This table covers 8 crystals that contain chromium. For each crystal it gives the net spin moment per atom, degree of spin polarisation near the Fermi level and Fermi velocity. The values come from calculations with r2SCAN, run in VASP 6.6.1. All structures had already been relaxed with PBE. This is a different method from the one used for the values.

```
crystal  structure  net moment per atom (μB)  degree of spin polarisation (%)  mean Fermi velocity (×10⁵ m/s)
HfCrN2      P4/mmm                     0.768                            40.01                            6.05
TiCrN2      P4/mmm                     0.643                            17.02                            5.97
HfCrCN      P4/mmm                     0.642                            43.17                            5.96
MnCrSb2      P-3m1                     1.674                            22.96                            5.68
ZrCrN2       P-6m2                     0.808                            14.92                            4.73
ZrCrCN         R3m                     0.673                            52.93                            4.08
TiCrN2        P3m1                     0.694                             3.99                            3.57
CrNi3         R-3m                     0.431                            39.16                            2.82
```

No crystal in the table has a Fermi velocity above that of HfCrN2, which is 6.05 ×10⁵ m/s. None has a Fermi velocity below that of CrNi3, which is 2.82 ×10⁵ m/s. Knowing the Fermi velocity of a crystal here says little about its net spin moment per atom.